Crystals of space group P3m1: minimum optical phonon frequency, elastic constant C13, Young's modulus and elastic constant C33

Each row of the table is one of 17 crystals of space group P3m1. The columns give the minimum optical phonon frequency, elastic constant C13, Young's modulus and elastic constant C33. These are results of SevenNet-0 calculations in SevenNet.

| crystal | min. optical phonon at Γ (cm⁻¹) | C13 (GPa) | Young's modulus (GPa) | C33 (GPa) |
|---|---|---|---|---|
| Fe2Co5Cu3 | 27.34 | 65.8 | 109.0 | 225 |
| PtRhRu2 | 30.16 | 203.8 | 144.5 | 354 |
| MgZn2Cd3O6 | 31.88 | 82.7 | 69.4 | 167 |
| MgCo7O8 | 33.19 | 80.6 | 67.5 | 134 |
| CoNiPtSi6 | 35.06 | 153.7 | 50.3 | 202 |
| Cd2AsCl | 36.97 | 12.5 | 19.7 | 26 |
| MgZn3Se4 | 40.40 | 33.5 | 55.2 | 98 |
| GaB3Sb2As2 | 41.67 | 56.8 | 92.8 | 171 |
| TaSi2C3 | 48.26 | 132.4 | 214.2 | 382 |
| Zr4Hf2P5C | 57.09 | 112.6 | 171.4 | 192 |
| Al2CuPt | 61.71 | 99.2 | 60.9 | 159 |
| Al2Ga3InN6 | 67.38 | 103.1 | 217.9 | 321 |
| Li3LaBiP | 69.77 | 31.9 | 55.5 | 77 |
| ScAl4GaN6 | 79.27 | 114.1 | 217.3 | 320 |
| ZrSi3C4 | 81.92 | 128.5 | 171.8 | 355 |
| ZrHfVO6 | 95.24 | 172.7 | 215.9 | 278 |
| B2PN | 248.02 | 102.0 | 214.5 | 460 |

The elastic constant C13 ranges from 12.5 GPa for Cd2AsCl to 203.8 GPa for PtRhRu2. The elastic constant C33 and the elastic constant C13 tend to rise together. There may be exceptions. Not every pair follows the trend. For B2PN, the elastic constant C33 is 460 GPa and the elastic constant C13 is 102.0 GPa. For CoNiPtSi6, they are 202 GPa and 153.7 GPa. So B2PN has the higher elastic constant C33 but the lower elastic constant C13. Split the table into two groups. The 3 crystals that contain platinum have a mean elastic constant C13 of 152.2 GPa. The rest have a mean of 87.8 GPa.

Calculations of this kind do not show whether all of these crystals can be made. Some of them exist only on paper.